### Lattice parameter a and density of crystals of space group P6_3mc that contain selenium

Listed below are the lattice parameter a and density of 9 crystals of space group P6_3mc that contain selenium, as calculated with PET-OMAD-S in UPET. Keep in mind that the mean atomic mass comes from the chemical formula, not from the calculations.

| crystal | a (Å) | mean atomic mass (u) | density (g/cm³) |
|---|---|---|---|
| CdPbSe2 | 4.201 | 119 | 6.71 |
| MgPbSe2 | 4.264 | 97 | 5.10 |
| MgHgSe2 | 4.279 | 96 | 5.79 |
| Cd2SeS | 4.207 | 84 | 5.28 |
| MgCdSe2 | 4.255 | 74 | 4.50 |
| ZnSe | 3.981 | 72 | 5.36 |
| Zn3Se2S | 3.909 | 64 | 5.02 |
| MgZnSe2 | 4.082 | 62 | 4.24 |
| Zn2SeS | 3.880 | 60 | 4.83 |

Crystals with a higher mean atomic mass mostly have a larger lattice parameter a as well. This does not hold for CdPbSe2 and MgHgSe2. The mean atomic mass of CdPbSe2 is higher (119 u against 96 u), but its lattice parameter a of 4.201 Å is smaller than the 4.279 Å of MgHgSe2.

Looking at the lattice parameter a column, the values range from 3.880 Å for Zn2SeS up to 4.279 Å for MgHgSe2. Among the entries, 4 crystals contain zinc. Their lattice parameter a averages 3.963 Å, and that of the other crystals 4.241 Å. The series MgZnSe2 4.082 Å, MgCdSe2 4.255 Å, MgHgSe2 4.279 Å shows a steady rise in the lattice parameter a as the element moves down the group.